Each row is one of 13 sulfur vacancies, and the columns give the maximum shift of a host atom, outward shift of the neighbours and defect formation energy. The numbers are calculated, using PBE as implemented in Quantum ESPRESSO.

| crystal | crystal structure | defect | max. shift of a host atom (Å) | mean outward shift of neighbours (Å) | defect formation energy (eV) |
|---|---|---|---|---|---|
| CuS2 | Pa-3 | S vacancy, cell of 23 atoms | 0.1 | 0.04 | 0.88 |
| KS | P-62m | S vacancy (site 2 of 2), cell of 35 atoms | 0.2 | -0.18 | 1.05 |
| Nb3S4 | P6_3/m | S vacancy (6-fold site), cell of 27 atoms | 0.1 | 0.01 | 1.09 |
| HfSn3S8 | R-3m | S vacancy (next to 1 Hf and 2 Sn), cell of 23 atoms | 0.5 | 0.16 | 1.12 |
| SiS2 | I-42d | S vacancy, cell of 23 atoms | 0.5 | -0.35 | 1.24 |
| ZnHgSeS | R3m | S vacancy, cell of 27 atoms | 0.7 | -0.33 | 1.33 |
| CuS | P6_3/mmc | S vacancy (4-fold site), cell of 35 atoms | 0.6 | 0.36 | 1.44 |
| NbS2 | – | S vacancy, sheet, cell of 35 atoms | 0.6 | 0.25 | 1.54 |
| CuRh2S4 | spinel | S vacancy, cell of 27 atoms | 0.5 | 0.17 | 1.68 |
| MoS2 | – | S vacancy, sheet, cell of 35 atoms | 0.1 | 0.00 | 2.31 |
| V3S4 | P6_3/m | S vacancy (6-fold site), cell of 27 atoms | 0.1 | 0.05 | 2.39 |
| ZnS | I-4m2 | S vacancy, −1.2% biaxial strain in the (001) plane, cell of 31 atoms | 0.3 | -0.31 | 3.60 |
| Na2SO4 | Fddd | S vacancy, cell of 27 atoms | 0.2 | -0.20 | 13.44 |

In this table there is no clear connection between the maximum shift of a host atom and the outward shift of the neighbours. If we split the table, the 3 crystals that contain copper average 0.19 Å in outward shift of the neighbours, and the others average -0.09 Å.